Below are 9 crystals that contain boron. For each, the refractive index and bulk modulus were calculated with PBEsol, using VASP 6.6.1.

| crystal | long-wavelength refractive index | bulk modulus (GPa) |
|---|---|---|
| InBN2 (I-42d) | 2.66 | 228.61 |
| In2B3N5 (Imm2) | 2.60 | 242.89 |
| GaBN2 (P-4m2) | 2.34 | 264.49 |
| AlGaB2N4 (P-42m) | 2.27 | 266.63 |
| AlBN2 (Cm) | 2.19 | 262.91 |
| ScBO3 (R-3c) | 1.99 | 172.15 |
| BAsO4 (I-4) | 1.76 | 51.93 |
| CsKB6H6 (F-43m) | 1.70 | 14.91 |
| GaBP2O8 (P-4) | 1.61 | 39.43 |

At the top of the range lies AlGaB2N4, with a bulk modulus of 266.63 GPa. At the bottom lies CsKB6H6, with 14.91 GPa. On the whole, the bulk modulus is higher where the refractive index is higher. This is a tendency, not a law. Compare InBN2 and AlGaB2N4. The refractive index of InBN2 is higher, at 2.66 against 2.27. Yet its bulk modulus is lower: 228.61 GPa against 266.63 GPa. Such calculations do not settle whether these crystals can all be made. Some have only been described on paper.